Results for crystals that contain silver: Drude plasma energy and elastic constant C13

In the table, calculated values of the Drude plasma energy and elastic constant C13 are given for 10 crystals that contain silver. The calculations were performed with VASP at the PBEsol level.

| crystal | Drude plasma energy (eV) | C13 (GPa) |
|---|---|---|
| InCu2Ag (P-3m1) | 8.107 | 89.1 |
| AlCuAg2 (I-4m2) | 7.957 | 106.6 |
| InAg5 (P-62m) | 7.623 | 74.3 |
| AgPdSn2 (P-3m1) | 7.010 | 70.3 |
| Cu2AgIr (P4/mmm) | 6.185 | 181.7 |
| SrAg2Ge2 (I4/mmm) | 5.491 | 58.0 |
| LuAg2 (I4/mmm) | 4.980 | 72.0 |
| TiAl2Ag (I-4m2) | 4.622 | 81.8 |
| SrAgO2 (P4/mmm) | 4.520 | 29.8 |
| AgSbTe2 (R-3m) | 3.982 | 52.0 |

The elastic constant C13 and the Drude plasma energy are found to rise together in most cases. TiAl2Ag goes against this: its elastic constant C13 is higher than that of AgPdSn2 (81.8 GPa against 70.3 GPa), yet its Drude plasma energy is lower (4.622 eV against 7.010 eV). Of all entries, InCu2Ag has the highest Drude plasma energy and AgSbTe2 the lowest, with 8.107 eV and 3.982 eV respectively. A mean Drude plasma energy of 7.416 eV is obtained for the 3 crystals that contain copper, compared with 5.461 eV for the rest.